For 11 films that contain potassium, the mean nearest-neighbour distance and band gap were computed at the PBEsol level with VASP. The results are collected in the table.

\begin{tabular}{lrrrr}
\hline
crystal & crystal structure & film & mean nearest-neighbour distance (Å) & band gap (eV) \\
\hline
KLaC2O6(010) & Cm & 7.8 Å & 1.536 & 4.178 \\
Rb3K2O10(100) & – & 10 Å, K at the surface & 1.797 & 0.000 \\
KNaPtC2(11-20) & – & 10 Å, Na at the surface & 1.973 & 0.272 \\
KSbF6(001) & Fm-3m & 4.5 Å & 1.994 & 5.455 \\
KNaF2(11-20) & R-3m & 7.0 Å & 2.312 & 4.893 \\
KCuS2(100) & Cmcm & 5.4 Å & 2.388 & 0.857 \\
KNbS2(11-20) & P6\_3/mmc & 5.1 Å & 2.595 & 0.000 \\
KF(001) & – & 8 Å, K at the surface & 2.616 & 5.256 \\
KSr2AsI2(11-20) & P-6m2 & 6.7 Å & 3.168 & 0.225 \\
KInI2(010) & – & 12 Å, K at the surface & 3.340 & 1.317 \\
K3Sb(110) & Fm-3m & 8.9 Å & 3.470 & 0.165 \\
\hline
\end{tabular}

Within this set of crystals, the mean nearest-neighbour distance shows no evident dependence on the band gap. The mean nearest-neighbour distance ranges from 1.536 Å for KLaC2O6(010) to 3.470 Å for K3Sb(110).